## Values of maximum shift of a host atom and outward shift of the neighbours calculated for point defects in crystals that contain selenium

For 19 point defects in crystals that contain selenium, the maximum shift of a host atom and outward shift of the neighbours given below were calculated with r2SCAN+D3(BJ) in the unnamed code.

```
crystal,crystal structure,defect,max. shift of a host atom (Å),mean outward shift of neighbours (Å)
TiPt2SnSe8,P3m1,"Ti-on-Pt antisite (site 1 of 2), cell of 36 atoms",0.097,0.06
GeSeS,P-3m1,"S-on-Ge antisite (next to 6 Se), cell of 54 atoms",0.033,0.00
Ga8Se5S3,P3m1,"Se-on-S antisite (site 1 of 3), cell of 48 atoms",0.061,0.06
Ga2In2TeSe3,R3m,"Te-on-Se antisite (site 3 of 3), cell of 32 atoms",0.074,0.07
Zr3TiTe7Se,P3m1,"Te vacancy (site 4 of 7), cell of 35 atoms",0.317,0.29
AuSe,C2/m,"Au vacancy (2-fold site), cell of 23 atoms",1.032,0.57
Hf4TiSe10,P-3m1,"Ti vacancy, cell of 59 atoms",0.753,0.07
SiGe2SnSe4S4,Pm,"S vacancy (next to 1 Ge and 2 Si), cell of 23 atoms",0.473,0.12
PtSnSe2S2,P3m1,"Sn-on-Se antisite (next to 3 Pt), cell of 24 atoms",0.170,-0.02
In8TeSe6S,P3m1,"In vacancy (site 4 of 8), cell of 47 atoms",2.104,-0.74
Hf5Se9S,P3m1,"Se-on-S antisite, cell of 60 atoms",0.043,0.04
Hf3TaSe6S2,P2/m,"Hf vacancy (next to 4 S and 2 Se), cell of 35 atoms",0.207,0.10
Al2Se5,C2/m,"Se vacancy (1-fold site), cell of 41 atoms",0.868,-0.25
Bi2Sb2Te3Se3,R3m,"Se vacancy (site 2 of 3), cell of 29 atoms",0.594,-0.11
Ti2Sn3Se2S8,P3m1,"Sn-on-Ti antisite (site 2 of 2), cell of 45 atoms",0.105,0.10
Ta2PdSe3S3,Cm,"Ta vacancy (next to 3 S and 4 Se), cell of 26 atoms",0.691,0.10
Hf4TiSe8S2,P3m1,"S-on-Hf antisite (site 1 of 4), cell of 45 atoms",0.173,-0.09
Hf3Sn3Te4Se2S6,P3,"S-on-Se antisite (next to 3 Hf), cell of 36 atoms",0.025,-0.02
Hf5Te3Se7,P3m1,"Se vacancy (site 7 of 7), cell of 59 atoms",0.048,0.00
```

The maximum shift of a host atom ranges from 0.025 Å for the S-on-Se antisite in Hf3Sn3Te4Se2S6 to 2.104 Å for the In vacancy in In8TeSe6S. No consistent trend links the maximum shift of a host atom to the outward shift of the neighbours here.